The table below gives calculated maximum gap near the Fermi level and distance to the site's neighbours for 12 point defects in crystals that contain nitrogen, obtained with PBE as implemented in VASP.

| crystal | crystal structure | defect | max. gap near the Fermi level (eV) | mean distance to neighbours (Å) |
|---|---|---|---|---|
| AlGaInN3 | Cm | 8.33% S, +1.5% biaxial strain in the (11-20) plane | 0.351 | 2.412 |
| ScAlN2 | R-3m | Si-doped, cell of 32 atoms | 0.467 | 2.013 |
| MnSiN2 | Pna2_1 | Bi-doped, cell of 32 atoms | 0.761 | 2.252 |
| ZnSiN2 | P3m1 | Al-doped, cell of 36 atoms | 0.795 | 1.889 |
| Mg4TiN4 | P-43m | 12.5% C | 1.214 | 2.210 |
| GaN | wurtzite | S-doped, cell of 36 atoms | 1.469 | 2.301 |
| AlGa2N3 | Cm | 16.7% S | 1.539 | 2.320 |
| Nb3Ga3N8 | Pm | Sn-doped, cell of 28 atoms | 1.548 | 2.086 |
| Al6C3N2 | R-3m | 11.1% O | 1.715 | 1.953 |
| Si2GeN4 | Pm | 6.25% C | 2.283 | 1.833 |
| AlGa4B3N8 | Pmm2 | Si-doped, cell of 32 atoms | 2.766 | 1.759 |
| BN | – | C-doped, sheet, cell of 32 atoms | 3.470 | 1.514 |

The values of distance to the site's neighbours span from 1.514 Å (C-doped BN) up to 2.412 Å (AlGaInN3 with 8.33% S). Sorting the table by distance to the site's neighbours shows that the maximum gap near the Fermi level is mostly smaller where the distance to the site's neighbours is larger, though not in every case. AlGa2N3 with 16.7% S and Si-doped ScAlN2 go against this tendency. The distance to the site's neighbours of AlGa2N3 with 16.7% S is larger (2.320 Å compared with 2.013 Å), but its maximum gap near the Fermi level, at 1.539 eV, is larger than the 0.467 eV of Si-doped ScAlN2.